Given: the minimum direct gaps of 13 crystals of three elements, as calculated with HSE06@PBE in GPAW 26.7.0. A separate method, r2SCAN, was used to relax the structures first. The mean atomic mass is not a calculated result. It follows from the formula.

```
crystal   structure  minimum direct gap (eV)  mean atomic mass (u)
AlGa4As5       Imm2                      1.5                  68.0
GeSnO4           C2                      4.4                  42.6
LuTaO4         C2/c                      6.2                  70.0
MgSO4          Cmcm                      8.0                  20.1
LaLuSe3        C2/m                      2.1                 110.2
MgGeN2       Pna2_1                      4.1                  31.2
SiGeO4       P2_1/c                      5.1                  27.5
AlBiO3          R3c                      4.1                  56.8
ZnAu2O4      I4_1/a                      2.6                  74.8
Mg2ZnO3       P-6m2                      4.3                  27.0
AlIn3P4          Pm                      1.9                  61.9
PtSnSe        P2_13                      1.0                 130.9
NaBiS2         R-3m                      2.2                  74.0
```

Where the mean atomic mass is higher, the minimum direct gap tends to be smaller. LuTaO4 and MgGeN2 go against it. Although the mean atomic mass of LuTaO4 (70.0 u) is higher than that of MgGeN2 (31.2 u), its minimum direct gap (6.2 eV) is larger than the 4.1 eV of MgGeN2. For the 7 crystals that contain oxygen, the mean minimum direct gap is 5.0 eV. For the rest it is 2.1 eV.